## Calculated minimum direct gap, ionisation energy and electron affinity for films with (010) faces

Listed below are 16 films with (010) faces together with their minimum direct gap, ionisation energy and electron affinity, each obtained from an LDA calculation in GPAW. The crystal structures were relaxed beforehand with PBEsol, a different method from the one used for the values here.

| crystal | crystal structure | film | minimum direct gap (eV) | ionisation energy (eV) | electron affinity (eV) |
|---|---|---|---|---|---|
| HfO2(010) | P2_12_12 | 7.7 Å | 2.14 | 4.14 | 2.1 |
| Sc2AlIn3N6(010) | – | 10 Å, N at the surface | 0.42 | 4.29 | 3.9 |
| NaHO(010) | P2_1/m | 5.1 Å | 2.47 | 4.50 | 2.0 |
| Cs2RbKS6(010) | Cm | 15.3 Å | 1.28 | 4.65 | 3.4 |
| Bi4Te3S3(010) | Cm | 4.2 Å | 1.35 | 4.75 | 3.5 |
| Ga3InSb2AsP(010) | Cm | 6.3 Å | 0.42 | 4.98 | 4.8 |
| Ga2HgSe2(010) | C2/m | 3.7 Å | 1.43 | 5.11 | 3.9 |
| Ga3AsP2(010) | Cm | 11.7 Å | 1.49 | 5.35 | 4.4 |
| Al3InAs4(010) | Cm | 4.1 Å | 1.98 | 5.56 | 3.8 |
| Ga2AsP(010) | Cm | 5.9 Å | 1.26 | 5.67 | 4.8 |
| ZnBe2CdTe3Se(010) | Cm | 6.2 Å | 1.95 | 5.73 | 3.9 |
| ZrTiPb2O6(010) | Amm2 | 12.0 Å | 2.32 | 5.76 | 3.5 |
| ZnBeTeS(010) | Cm | 5.8 Å | 1.93 | 5.92 | 4.1 |
| ZnCdO2(010) | Pmc2_1 | 12.0 Å | 0.45 | 6.01 | 5.6 |
| KClO3(010) | – | 8 Å, O at the surface | 4.95 | 6.91 | 2.0 |
| SrF2(010) | Pnma | 5.7 Å | 6.14 | 7.76 | 1.6 |

As a rule, though not without exceptions, the crystals with a larger minimum direct gap are those with a smaller electron affinity. One departure from the trend involves ZnBe2CdTe3Se(010) and Cs2RbKS6(010). The minimum direct gap is 1.95 eV for ZnBe2CdTe3Se(010) and 1.28 eV for Cs2RbKS6(010), whereas the electron affinity is 3.9 eV and 3.4 eV respectively, so the electron affinity of ZnBe2CdTe3Se(010) is larger despite its larger minimum direct gap. Another exception is found in Ga3AsP2(010) and Sc2AlIn3N6(010). Although Ga3AsP2(010) has the larger minimum direct gap, at 1.49 eV compared with 0.42 eV, its electron affinity is larger, being 4.4 eV against 3.9 eV for Sc2AlIn3N6(010). If the table is divided according to whether the crystals contain phosphorus, the 3 that do have a mean electron affinity of 4.7 eV and the rest 3.3 eV.